Calculated change in volume per atom and substitution energy of point defects in crystals that contain silicon

Using SevenNet 0.13.0 at the SevenNet-0 level, we calculated the change in volume per atom and substitution energy of 9 point defects in crystals that contain silicon. The table summarizes the results.

| crystal | crystal structure | defect | change in volume (%) | substitution energy (eV) |
|---|---|---|---|---|
| CoSi | CsCl type | In-doped, cell of 32 atoms | 7.0 | 3.5 |
| ZrHfSi2O8 | I-4 | P-doped, cell of 24 atoms | 5.8 | 7.8 |
| HfTaMoSi6 | P2 | Pb-doped, cell of 36 atoms | 3.2 | 4.1 |
| CoSi2 | fluorite | Pd-doped, cell of 24 atoms | 3.2 | 0.7 |
| SiC | I-4m2 | P-doped, +1% biaxial strain in the (001) plane, cell of 32 atoms | 2.5 | 1.4 |
| Si7Ge | P3m1 | Bi-doped, cell of 32 atoms | 1.5 | 1.1 |
| Mg2SiGeO6 | R3 | Al-doped, cell of 40 atoms | 1.3 | 0.5 |
| Si2Ge | P-3m1 | Ga-doped, −1.2% biaxial strain in the (0001) plane, cell of 54 atoms | 0.2 | 0.1 |
| SiGe5 | Imm2 | B-doped, +1% biaxial strain in the (001) plane, cell of 30 atoms | -2.2 | 0.9 |

Among these crystals, the change in volume per atom of In-doped CoSi is largest, at 7.0 %. That of B-doped SiGe5 is smallest, at -2.2 %. A higher substitution energy mostly goes with a larger change in volume per atom. Compared with Pd-doped CoSi2, Bi-doped Si7Ge has a higher substitution energy, 1.1 eV against 0.7 eV, and nevertheless a smaller change in volume per atom, 1.5 % against 3.2 %. Crystals that contain germanium, 4 in number, average 0.2 % in change in volume per atom, while the rest average 4.3 %. Each defect is neutral. The reference for exchanged atoms is the corresponding pure element.